The table below lists the gap between filled and empty levels, maximum atomic spin moment and outward shift of the neighbours of 10 point defects in crystals that contain sulfur, all calculated with PBEsol in VASP.

| crystal | crystal structure | defect | gap between filled and empty levels (eV) | max. spin moment of an atom (μB) | mean outward shift of neighbours (Å) |
|---|---|---|---|---|---|
| AgPS3 | C2/m | P vacancy, cell of 29 atoms | 0.039 | 0.146 | -0.4 |
| Cu8SO3 | P-42m | S-on-Cu antisite (next to 2 O), cell of 24 atoms | 0.000 | 0.141 | 0.1 |
| TeSO6 | R-3 | S vacancy, cell of 31 atoms | 0.000 | 0.669 | 0.0 |
| PbS | rock salt | S-on-Pb antisite, cell of 32 atoms | 0.000 | 0.511 | 0.0 |
| InCo3SnS2 | R-3m | Co-on-In antisite, cell of 28 atoms | 0.000 | 2.253 | 0.0 |
| HfZnCu2S4 | I-4 | Zn-on-Hf antisite, cell of 32 atoms | 0.000 | 0.000 | -0.1 |
| Sb2S3 | – | Sb-on-S antisite (2-fold site), sheet, cell of 30 atoms | 0.154 | 0.194 | 0.0 |
| Al2CS | R3m | S-on-C antisite, cell of 28 atoms | 0.000 | 0.001 | 0.3 |
| LiHS | Pmc2_1 | H vacancy (site 2 of 2), cell of 23 atoms | 0.130 | 0.336 | 0.4 |
| MnCr2S4 | spinel | Cr-on-Mn antisite, cell of 28 atoms | 0.000 | 3.873 | 0.0 |

Knowing the outward shift of the neighbours of a crystal here tells us little about its gap between filled and empty levels. Of the crystals in the table, the H vacancy in LiHS has the largest outward shift of the neighbours, at 0.4 Å, and the P vacancy in AgPS3 has the smallest outward shift of the neighbours, at -0.4 Å.